I calculated the volume per atom and lattice parameter c of 7 crystals of space group I4/mmm with MS0, running VASP 6.6.1, and set out the values in the table below.

```
crystal   volume per atom (Å³)   c (Å)
WSi2                    13.374   7.822
Hf2N2O                  17.028  10.812
GaSe                    20.414  10.526
HfNi2Si2                13.203   9.506
AlSe                    20.079  10.829
Zr2N2O                  17.726  11.046
InSe                    25.008  11.455
```

I find that lattice parameter c and volume per atom tend to rise together: where the lattice parameter c is larger, the volume per atom is usually larger as well. Consider Zr2N2O and GaSe. The lattice parameter c is 11.046 Å for Zr2N2O and 10.526 Å for GaSe, so Zr2N2O has the larger lattice parameter c. Its volume per atom, however, is smaller: 17.726 Å³, as against 20.414 Å³. Going down the group in the series AlSe 20.079 Å³, GaSe 20.414 Å³, InSe 25.008 Å³, I find that the volume per atom increases at every step. If I take only the 3 crystals that contain selenium, the mean volume per atom comes to 21.834 Å³. The remaining crystals give a mean of 15.333 Å³. The largest volume per atom in the table belongs to InSe and the smallest to HfNi2Si2.